The work function and density of states near the Fermi level given here for 9 single layers were obtained by calculation, with WC as the method and PySCF 2.15.1 as the code. The geometries entering the workflow had already been relaxed using PBEsol, not the method of the property calculations.

| crystal | work function (eV) | DOS within 0.2 eV of the Fermi level (states/eV per atom) |
|---|---|---|
| ReWTe4 | 4.32 | 0.32 |
| HfNbS4 | 5.52 | 0.36 |
| HfNbSe4 | 5.06 | 0.40 |
| VWTe4 | 4.89 | 0.47 |
| PtMoS4 | 5.43 | 0.51 |
| HfNbTe4 | 4.63 | 0.53 |
| CoO2 | 7.75 | 0.67 |
| TaWTe4 | 4.98 | 0.69 |
| NbWTe4 | 5.03 | 0.70 |

Within this set of crystals, the work function does not depend on the density of states near the Fermi level in any evident manner. A mean density of states near the Fermi level of 0.43 states/eV per atom is found for the 3 crystals that contain hafnium, and one of 0.56 states/eV per atom for the remaining crystals. Of the crystals in the table, NbWTe4 has the highest density of states near the Fermi level, at 0.70 states/eV per atom, and ReWTe4 the lowest density of states near the Fermi level, at 0.32 states/eV per atom.